Below are 9 crystals of space group R3m that contain phosphorus. Their elastic constant C44, elastic constant C13 and Young's modulus come from PET-OMAD-S calculations carried out in UPET.

| crystal | C44 (GPa) | C13 (GPa) | Young's modulus (GPa) |
|---|---|---|---|
| B4Sb2AsP | 77.72 | 58 | 203.22 |
| Ga7P3N4 | 50.80 | 67 | 146.29 |
| Al5SbAs2P2 | 31.41 | 38 | 87.70 |
| AlIn4AsP4 | 26.42 | 37 | 78.76 |
| Al5Sb4P | 25.27 | 31 | 72.61 |
| In8SbAs4P3 | 22.79 | 32 | 67.73 |
| Be2Pb2As3P | 21.47 | 35 | 73.44 |
| Ga2In2Sb3P | 19.16 | 30 | 54.80 |
| BSbAsP | 8.80 | 11 | 71.47 |

The Young's modulus ranges from 54.80 GPa for Ga2In2Sb3P to 203.22 GPa for B4Sb2AsP. The elastic constant C13 and the Young's modulus tend to rise together: a higher elastic constant C13 usually means a higher Young's modulus. Ga7P3N4 and B4Sb2AsP go against this tendency: Ga7P3N4 has the higher elastic constant C13 (67 GPa against 58 GPa), yet its Young's modulus, 146.29 GPa, is lower than that of B4Sb2AsP, 203.22 GPa.